The numbers in this table are calculated, not measured: band gaps for 10 crystals of space group C2, from LDA runs in Quantum ESPRESSO 7.5. All geometries had been relaxed with PBE before this step. The mean atomic mass is not a calculated result. It follows directly from the formula.

```
crystal,band gap (eV),mean atomic mass (u)
SiCO4,6.06,17.35
GeCO4,3.74,24.77
Y2TaNbO8,3.61,48.30
SnCO4,2.05,32.45
MgGeSn2N4,0.75,48.80
Ge6Te3Se2S,0.21,84.05
TaNbN2,0.00,75.47
ZnAg2SiSe4,0.00,78.14
Zr2HfCN2,0.00,66.83
Cd6Te3Se2S,0.00,103.94
```

On the whole, crystals with a larger band gap have a lower mean atomic mass, though not every pair follows this. Ge6Te3Se2S and Zr2HfCN2 don't fit this. The band gap of Ge6Te3Se2S is larger (0.21 eV vs. 0.00 eV), but its mean atomic mass of 84.05 u is higher than the 66.83 u of Zr2HfCN2.